The table below lists the electron affinity and minimum direct gap of 11 films that contain zinc, calculated with HSE06@PBE in GPAW 26.7.0. The crystal structures had been relaxed with PBEsol beforehand.

<table>
<tr><th>crystal</th><th>crystal structure</th><th>film</th><th>electron affinity (eV)</th><th>minimum direct gap (eV)</th></tr>
<tr><td>ZnTl2GeSe4(100)</td><td>I-42m</td><td>11.9 Å</td><td>4.8</td><td>1.103</td></tr>
<tr><td>ZnSe2(110)</td><td>Pa-3</td><td>8.8 Å</td><td>3.9</td><td>1.842</td></tr>
<tr><td>ZnPbPF(100)</td><td>P4/nmm</td><td>7.9 Å</td><td>3.3</td><td>1.937</td></tr>
<tr><td>Zn2HgSeS2(100)</td><td>Imm2</td><td>5.9 Å</td><td>3.8</td><td>2.651</td></tr>
<tr><td>Zn2CdHgS4(11-20)</td><td>P3m1</td><td>7.9 Å</td><td>3.9</td><td>2.781</td></tr>
<tr><td>MgZnTe2(11-20)</td><td>R3m</td><td>8.8 Å</td><td>3.1</td><td>2.905</td></tr>
<tr><td>ZnSiS3(010)</td><td>Cc</td><td>11.1 Å</td><td>3.9</td><td>3.174</td></tr>
<tr><td>Zn2TeSe(11-20)</td><td>R3m</td><td>4.1 Å</td><td>2.9</td><td>3.289</td></tr>
<tr><td>MgZn2CdS4(11-20)</td><td>P3m1</td><td>7.8 Å</td><td>3.4</td><td>3.522</td></tr>
<tr><td>Mg3Zn2O5(010)</td><td>Immm</td><td>6.4 Å</td><td>2.4</td><td>4.116</td></tr>
<tr><td>Zn2Te3O8(001)</td><td>C2/c</td><td>11.5 Å</td><td>2.2</td><td>4.873</td></tr>
</table>

As a rule, where the electron affinity was larger, the minimum direct gap was smaller. The trend did not hold for ZnSiS3(010) compared with ZnPbPF(100). Although ZnSiS3(010) had the larger electron affinity (3.9 eV versus 3.3 eV), its minimum direct gap (3.174 eV) was larger than that of ZnPbPF(100) (1.937 eV). Averaged over the 4 crystals that contain selenium, the minimum direct gap was 2.221 eV. For the rest it was 3.330 eV.